## Change in volume per atom and distance to the site's neighbours for a set of point defects in crystals that contain silicon

Below are 19 point defects in crystals that contain silicon. Their change in volume per atom and distance to the site's neighbours were calculated using PET-OMAD-S as implemented in UPET.

```
crystal      crystal structure                                                               defect  change in volume (%)  mean distance to neighbours (Å)
NaAlSi                  P4/nmm                                           Ge-doped, cell of 24 atoms                  0.74                           2.5702
SrSiO3        cubic perovskite                                           Na-doped, cell of 40 atoms                 -1.11                           2.5758
MgHgPtSi                P6_3mc                                           Zn-doped, cell of 32 atoms                 -1.25                           2.7952
SiB3                      Imma                                            S-doped, cell of 32 atoms                  0.74                           1.9078
HfCo2Si2                I4/mmm  Zr-doped, −1.5% biaxial strain in the (001) plane, cell of 25 atoms                  0.16                           2.9366
PdPt3Si3Ge                  Pm                    8.33% As, +1.5% biaxial strain in the (100) plane                  0.65                           2.6662
Si3GeC6                     Cm                                                             8.33% Ga                  0.81                           2.1950
Si5Ge3C2                   R3m                                            P-doped, cell of 30 atoms                  3.71                           2.3852
HfReSi                   P-62m                                                             11.1% Ga                  0.46                           2.6998
TaSi3Ge2C2                  Pm                                                                25% B                  2.29                           1.9672
Si4GeSn3                 P-43m                                           Bi-doped, cell of 32 atoms                  2.44                           2.7235
Si3Ge3Sn2                   Cm                                            P-doped, cell of 32 atoms                 -0.36                           2.5118
Pd2Pt2Si3Ge                 Pm                    16.7% Bi, −1.6% biaxial strain in the (001) plane                  6.42                           2.8574
Y2Al2SiGe                 C2/m                                                               25% As                  0.00                           2.8629
Ti5Si3                P6_3/mcm                                           Nb-doped, cell of 32 atoms                  0.55                           2.6185
ZrTiSi2                 Pmn2_1                                                               25% Ge                  1.60                           2.6669
SiGe7                       R3                                                             3.57% Sb                  1.81                           2.6657
Si3Ge                       R3                                           As-doped, cell of 24 atoms                  0.06                           2.4461
La3Si2                  P4/mbm                                           Ge-doped, cell of 30 atoms                  0.27                           2.4728
```

At the top end, Pd2Pt2Si3Ge with 16.7% Bi reaches a change in volume per atom of 6.42 %, and at the bottom end Zn-doped MgHgPtSi has -1.25 %. The distance to the site's neighbours and the change in volume per atom do not appear to be related here in any clear way. Pd2Pt2Si3Ge with 16.7% Bi and Y2Al2SiGe with 25% As are close in distance to the site's neighbours, 2.8574 Å against 2.8629 Å, but not in change in volume per atom, 6.42 % against 0.00 %.